Debye temperature, mean nearest-neighbour distance, elastic constant C44 and Poisson's ratio for a set of crystals of space group P4/mmm that contain oxygen

Here we look at 11 crystals of space group P4/mmm that contain oxygen. Their Debye temperature, mean nearest-neighbour distance, elastic constant C44 and Poisson's ratio were calculated in the chgnet package with CHGNet 0.3.0, and the table below shows the results.

| crystal | elastic Debye temperature (K) | mean nearest-neighbour distance (Å) | C44 (GPa) | Poisson's ratio |
|---|---|---|---|---|
| Ba2BiSbO6 | 295 | 2.2960 | 17.90 | 0.37 |
| CdCuO2 | 327 | 2.2714 | 36.05 | 0.38 |
| CdCoO2 | 339 | 2.2709 | 38.60 | 0.39 |
| Sr2NbSnO6 | 440 | 2.2166 | 42.05 | 0.33 |
| Ba2NbFeO6 | 439 | 2.1803 | 57.84 | 0.29 |
| Ba2TaFeO6 | 415 | 2.1690 | 62.59 | 0.28 |
| SrCuO2 | 426 | 2.1369 | 40.58 | 0.29 |
| Ba2VFeO6 | 450 | 2.1242 | 66.13 | 0.29 |
| BaCaMn2O6 | 312 | 2.1101 | 48.54 | 0.40 |
| La2AlRuO6 | 351 | 2.0722 | 20.57 | 0.40 |
| La2AlFeO6 | 515 | 2.0714 | 81.12 | 0.30 |

If you plot the Debye temperature against the elastic constant C44, most points follow a rising trend, so a higher elastic constant C44 usually means a higher Debye temperature. Not every pair follows the trend. Compare Ba2TaFeO6 and Sr2NbSnO6: the elastic constant C44 is 62.59 GPa for Ba2TaFeO6 and 42.05 GPa for Sr2NbSnO6, while the Debye temperature is 415 K and 440 K, so here the Debye temperature is lower for the crystal whose elastic constant C44 is higher. Another counterexample is found in BaCaMn2O6 and La2AlRuO6, since BaCaMn2O6 has the higher elastic constant C44 of the two (48.54 GPa, compared with 20.57 GPa for La2AlRuO6) and yet its Debye temperature, 312 K, is lower than the 351 K of La2AlRuO6. Grouping the crystals gives the following means for the elastic constant C44: 66.92 GPa for the 4 that contain iron, and 34.90 GPa for the remainder. The elastic constant C44 is highest for La2AlFeO6, at 81.12 GPa, and lowest for Ba2BiSbO6, at 17.90 GPa.